Computed electron affinity and minimum direct gap, films that contain oxygen

The table below gives calculated electron affinity and minimum direct gap for 12 films that contain oxygen, obtained with LAK as implemented in VASP. Before these calculations, all geometries had been optimised using PBEsol.

```
crystal	crystal structure	film	electron affinity (eV)	minimum direct gap (eV)
HfO2(100)	P4_2/nmc	3.6 Å	1.960	4.52
AlGaO3(11-20)	R3c	9.8 Å	4.540	2.90
Al2O3(0001)	R-3c	6.5 Å	1.644	5.99
SnSiO4(010)	Cmmm	6.4 Å	5.583	2.36
SrLaGaO4(100)	I4mm	7.7 Å	1.470	3.40
Mg5ZnO6(100)	–	13 Å, Mg at the surface	1.623	3.97
RbSrCO3F(11-20)	–	8 Å, O at the surface	1.604	4.05
ZrTiO4(010)	P2/c	15.4 Å	4.687	3.86
Ta2O5(010)	Cmmm	19.5 Å	4.359	2.46
CsInO2(11-20)	P6_3/mmc	8.5 Å	1.571	2.16
SiGeO4(001)	P2_1/c	4.7 Å	3.438	5.33
LaCuSeO(100)	P4/nmm	8.0 Å	2.002	1.77
```

Within this table, electron affinity and minimum direct gap show no clear relationship. The values of electron affinity span from 1.470 eV (SrLaGaO4(100)) up to 5.583 eV (SnSiO4(010)).